Results for crystals of space group P6_3/mcm: formation energy and mean nearest-neighbour distance

For 7 crystals of space group P6_3/mcm, the table lists formation energy and mean nearest-neighbour distance. These are calculated values, obtained with r2SCAN in VASP.

| crystal | formation energy (eV/atom) | mean nearest-neighbour distance (Å) |
|---|---|---|
| Th5Sn3 | -0.58 | 3.220 |
| Zr5AuSn3 | -0.66 | 2.912 |
| Y5Ge3 | -0.95 | 2.956 |
| La5Sn3I | -1.04 | 3.332 |
| Zr3Mo2Si3 | -0.75 | 2.680 |
| Zr5As4 | -1.12 | 2.745 |
| Zr5SiSn3 | -0.78 | 2.847 |

La5Sn3I has the largest mean nearest-neighbour distance in the table, at 3.332 Å, and Zr3Mo2Si3 the smallest, at 2.680 Å. The mean nearest-neighbour distance and the formation energy seem to vary quite independently of each other in these crystals.